# Calculated band gap and mean nearest-neighbour distance for crystals of space group C2/m

Below are band gap and mean nearest-neighbour distance for 14 crystals of space group C2/m. Every value comes from optB88-vdW calculations done in CP2K.

| crystal | band gap (eV) | mean nearest-neighbour distance (Å) |
|---|---|---|
| Si3GeO8 | 3.48 | 1.7892 |
| TiSi3O8 | 1.70 | 1.7996 |
| AlSe | 1.41 | 2.4822 |
| NaCuO2 | 0.70 | 1.9975 |
| InSe | 0.69 | 2.7302 |
| GaSe | 0.53 | 2.5117 |
| ZrPtS4 | 0.45 | 2.4717 |
| Sc3AlN4 | 0.37 | 2.1715 |
| SnPTe3 | 0.00 | 2.6266 |
| WSnTe3Se | 0.00 | 2.7370 |
| MgAg2 | 0.00 | 2.8945 |
| TiAl6W | 0.00 | 2.6950 |
| NbSnSe4 | 0.00 | 2.6635 |
| WSn2Se6 | 0.00 | 2.6362 |

The series AlSe 1.41 eV, GaSe 0.53 eV, InSe 0.69 eV changes one element down a group, but the band gap does not move in one direction throughout. As a rule, though with exceptions, the band gap is smaller in crystals whose mean nearest-neighbour distance is larger. Compared with SnPTe3, InSe has a larger mean nearest-neighbour distance, 2.7302 Å against 2.6266 Å, and nevertheless a larger band gap, 0.69 eV against 0.00 eV. Si3GeO8 and TiSi3O8 have nearly the same mean nearest-neighbour distance (1.7892 Å and 1.7996 Å), but their band gap differs clearly: 3.48 eV against 1.70 eV.